For 11 hydrogen interstitials in crystals that contain oxygen, the table reports defect formation energy, maximum gap near the Fermi level and maximum shift of a host atom as obtained from calculations with PBEsol. These calculations were carried out in VASP 6.6.1.

```
crystal    crystal structure                                                                       defect  defect formation energy (eV)  max. gap near the Fermi level (eV)  max. shift of a host atom (Å)
SrBi2O6                P-31m                                             H interstitial, cell of 28 atoms                        -1.007                               1.189                           0.30
MgZn2CdO4                 Pm                                             H interstitial, cell of 33 atoms                         0.322                               0.708                           1.06
LiLa4AuO8               Cmmm                                             H interstitial, cell of 29 atoms                         0.506                               0.991                           0.35
TiCd2SnO6                 R3                                             H interstitial, cell of 41 atoms                         0.672                               2.068                           0.34
AlIn3O6                   R3                                             H interstitial, cell of 41 atoms                         0.966                               1.616                           0.25
AlGaIn2O6                 R3                                             H interstitial, cell of 41 atoms                         1.174                               2.009                           0.39
MgZnO2                  Amm2  H interstitial, −0.5% biaxial strain in the (10-10) plane, cell of 33 atoms                         1.819                               0.997                           0.39
Al2O3                   R-3c                                             H interstitial, cell of 41 atoms                         3.392                               2.627                           0.06
Li2SiO3               Cmc2_1                                             H interstitial, cell of 37 atoms                         3.563                               4.787                           0.70
AlHO2                 Pmn2_1                                             H interstitial, cell of 33 atoms                         3.904                               2.531                           0.11
Mg2SiO4               spinel                                             H interstitial, cell of 29 atoms                         4.017                               4.743                           0.27
```

In most cases, a larger maximum gap near the Fermi level goes with a higher defect formation energy. The H interstitial in TiCd2SnO6 runs against this tendency when compared with the H interstitial in MgZnO2. Its maximum gap near the Fermi level is larger, with 2.068 eV as opposed to 0.997 eV. Its defect formation energy, however, is lower, with 0.672 eV as opposed to 1.819 eV. Of the crystals listed, the H interstitial in Li2SiO3 has the largest maximum gap near the Fermi level, at 4.787 eV. The smallest maximum gap near the Fermi level belongs to the H interstitial in MgZn2CdO4, at 0.708 eV.

Each defect is taken as neutral. Its energy is defined for atoms exchanged with the pure elements.